# Crystals of four elements: minimum direct gaps

The table lists 10 crystals of four elements together with their minimum direct gaps, as calculated with LAK in VASP. The crystal structures were relaxed beforehand with r2SCAN+D3(BJ). Unlike the other columns, the mean atomic mass comes straight from the formula rather than from the calculations.

| crystal | structure | minimum direct gap (eV) | mean atomic mass (u) |
|---|---|---|---|
| MgCd2SnO4 | Amm2 | 0.89 | 53.98 |
| Zr2HfSnS8 | Cm | 1.47 | 61.34 |
| MoSnSeS3 | P3m1 | 1.24 | 64.97 |
| W2Mo2SeS7 | Pm | 1.57 | 71.91 |
| WMo2Se3S3 | Cm | 1.56 | 78.76 |
| Zr2HfSnSe8 | Cm | 0.90 | 92.62 |
| Sc2Sb2Te3Se3 | Pm | 0.56 | 95.31 |
| InSbTe2Se | R3m | 0.57 | 114.15 |
| WMoTe2Se2 | P-6m2 | 0.71 | 115.49 |
| GeSnBi4Te8 | Cm | 0.32 | 146.29 |

As a rough rule here, the larger the minimum direct gap, the lower the mean atomic mass. Compare WMo2Se3S3 with MgCd2SnO4. The minimum direct gap is larger for WMo2Se3S3 (1.56 eV against 0.89 eV), but the mean atomic mass of WMo2Se3S3 is higher (78.76 u against 53.98 u). A further exception is W2Mo2SeS7 compared with Zr2HfSnS8. Although the minimum direct gap of W2Mo2SeS7 is larger (1.57 eV versus 1.47 eV), its mean atomic mass is higher (71.91 u versus 61.34 u). Compare MgCd2SnO4 and Zr2HfSnSe8. Their minimum direct gap values, 0.89 eV and 0.90 eV, are nearly equal, whereas their mean atomic mass values, 53.98 u and 92.62 u, are clearly apart.